Table: maximum shift of a host atom, defect formation energy and outward shift of the neighbours of point defects in crystals that contain silicon

The table below lists 19 point defects in crystals that contain silicon with their maximum shift of a host atom, defect formation energy and outward shift of the neighbours. All values were calculated with SevenNet-l3i5 in SevenNet.

```
crystal      crystal structure                                               defect  max. shift of a host atom (Å)  defect formation energy (eV)  mean outward shift of neighbours (Å)
Si3Ge5Sn2                   Cm    Ge-on-Si antisite (site 2 of 3), cell of 30 atoms                          0.065                          -0.1                                 0.056
Si5Ge3C2                    C2    Ge-on-Si antisite (site 2 of 3), cell of 30 atoms                          0.061                          -0.1                                 0.044
SiGe3Sn2N8                  Pm            N vacancy (site 7 of 8), cell of 27 atoms                          0.206                           0.5                                -0.162
Li4Mg2SiSn                Cmm2    Mg-on-Li antisite (site 1 of 5), cell of 32 atoms                          0.244                           0.8                                 0.095
Li2Si                     R-3m                         Si vacancy, cell of 23 atoms                          0.509                           0.8                                -0.282
CaMgSi                    Pnma                  Mg-on-Ca antisite, cell of 24 atoms                          0.084                           1.1                                -0.036
SiGe4SnN8                 C2/m  N vacancy (next to 3 Ge and 1 Sn), cell of 27 atoms                          0.600                           1.2                                -0.059
Si3Ge2                     R3m           Si vacancy (site 5 of 6), cell of 39 atoms                          0.584                           1.6                                -0.331
RuSi                 CsCl type                         Ru vacancy, cell of 31 atoms                          0.025                           1.6                                 0.024
SiGe2                     P3m1           Si vacancy (site 1 of 2), cell of 23 atoms                          0.554                           1.8                                -0.298
La2CuIr4Si3              P-4m2           Ir vacancy (site 1 of 3), cell of 29 atoms                          0.163                           2.3                                -0.019
TaW3Si7Ge                   Cm            W vacancy (site 1 of 3), cell of 35 atoms                          0.079                           3.1                                -0.013
Al2SiO5                   Pnma    Si-on-Al antisite (6-fold site), cell of 32 atoms                          0.097                           3.4                                -0.079
Hf3Si3N8                    C2            N vacancy (site 3 of 4), cell of 27 atoms                          0.305                           3.7                                -0.166
LaRu2Si2                I4/mmm                         Si vacancy, cell of 24 atoms                          0.101                           3.8                                -0.051
Si2GeO6                     C2            O vacancy (site 1 of 3), cell of 35 atoms                          0.546                           4.3                                -0.329
Zn2SiO4                  I-42d                          O vacancy, cell of 27 atoms                          0.345                           5.2                                -0.134
SiO2                        C2            O vacancy (site 5 of 5), cell of 35 atoms                          0.236                           6.0                                -0.232
Al4SiO8                   C2/m           Al vacancy (4-fold site), cell of 25 atoms                          0.183                          11.5                                 0.144
```

In this table, the outward shift of the neighbours and the defect formation energy show no clear relation. If you take only the 5 crystals that contain oxygen, the mean defect formation energy is 6.1 eV, compared with 1.6 eV for the rest.